Calculated volume per atom, Young's modulus, formation energy and bulk modulus of crystals of three elements

For 14 crystals of three elements, the volume per atom, Young's modulus, formation energy and bulk modulus were computed with PET-OMat-S using UPET, and the results are given in the table.

```
crystal	structure	volume per atom (Å³)	Young's modulus (GPa)	formation energy (eV/atom)	bulk modulus (GPa)
TaVC2	R-3m	10.2	449.0	-0.524	284.6
HfNb7N8	P2/m	11.2	255.8	-1.053	278.2
Sc4GaN5	I4/m	11.3	311.0	-1.550	191.3
Zr3C2N	P-31m	12.8	346.1	-1.077	221.2
Al2NiCu	P2/m	13.0	135.4	-0.270	131.3
CoPtSi2	Pmm2	13.1	178.7	-0.486	190.8
Ta3Co7W3	R3m	13.2	281.9	-0.146	234.5
CoPtGe	half-Heusler	15.2	124.2	-0.193	167.2
AgAuPt3	P-1	16.4	110.2	0.019	175.7
NiAuS2	R-3m	17.7	73.0	-0.242	86.4
In2CS	R3m	21.5	79.8	0.248	62.2
Ga2HgS4	I-4	23.7	54.4	-0.545	36.5
Ga2InSb3	P3m1	32.2	56.1	-0.113	39.9
CdSnSb2	R3m	36.4	27.6	0.005	34.7
```

Of the crystals listed, CdSnSb2 has the largest volume per atom, at 36.4 Å³, and TaVC2 has the smallest, at 10.2 Å³. In most cases, a crystal with a larger volume per atom than another has the lower Young's modulus of the two. Compared with HfNb7N8, Zr3C2N has a larger volume per atom (12.8 Å³ versus 11.2 Å³) but a higher Young's modulus (346.1 GPa versus 255.8 GPa), contrary to the general pattern. Similarly, Ta3Co7W3 has a larger volume per atom than Al2NiCu (13.2 Å³ and 13.0 Å³, respectively), whereas its Young's modulus is higher, at 281.9 GPa against 135.4 GPa for Al2NiCu. Averaged over the 3 crystals that contain nitrogen, the volume per atom is 11.8 Å³. The remaining crystals give a mean of 19.3 Å³.